### Point defects in crystals that contain selenium: maximum gap near the Fermi level, change in volume per atom and distance to the site's neighbours

This file holds maximum gap near the Fermi level, change in volume per atom and distance to the site's neighbours for 7 point defects in crystals that contain selenium. The values come from rev-vdW-DF2 calculations run in Quantum ESPRESSO 7.5.

\begin{tabular}{lrrrrr}
\hline
crystal & crystal structure & defect & max. gap near the Fermi level (eV) & change in volume (\%) & mean distance to neighbours (Å) \\
\hline
SiSe2 & Ibam & 25\% Al, +1\% biaxial strain in the (100) plane & 1.51 & -4.19 & 2.401 \\
Ge2SeS & Pmn2\_1 & 6.25\% Li & 1.02 & -0.64 & 2.426 \\
Mo2SeS3 & P-6m2 & Cl-doped, cell of 36 atoms & 0.51 & -0.95 & 2.479 \\
Ge8TeSe5S2 & Pm & 10\% P & 0.37 & -1.92 & 2.448 \\
PbSe & rock salt & 12.5\% I & 0.32 & 3.92 & 3.260 \\
WMoTe2Se2 & P3m1 & 12.5\% As & 0.28 & -0.97 & 2.551 \\
GeSb2Te2Se2 & R3m & Bi-doped, cell of 28 atoms & 0.25 & -0.56 & 3.005 \\
\hline
\end{tabular}

Sorting by distance to the site's neighbours roughly reverses the order by maximum gap near the Fermi level. Crystals with a larger distance to the site's neighbours mostly have a smaller maximum gap near the Fermi level. Cl-doped Mo2SeS3 is an exception. Its distance to the site's neighbours is larger than that of Ge8TeSe5S2 with 10% P (2.479 Å against 2.448 Å). Yet its maximum gap near the Fermi level is larger: 0.51 eV against 0.37 eV. Of the crystals listed, 3 contain sulfur. On average their distance to the site's neighbours is 2.451 Å. The other crystals average 2.804 Å. Among these crystals, the distance to the site's neighbours of PbSe with 12.5% I is largest, at 3.260 Å. The distance to the site's neighbours of SiSe2 with 25% Al is smallest, at 2.401 Å. Ge2SeS with 6.25% Li and Ge8TeSe5S2 with 10% P have nearly the same distance to the site's neighbours (2.426 Å and 2.448 Å). Their maximum gap near the Fermi level differs clearly: 1.02 eV against 0.37 eV.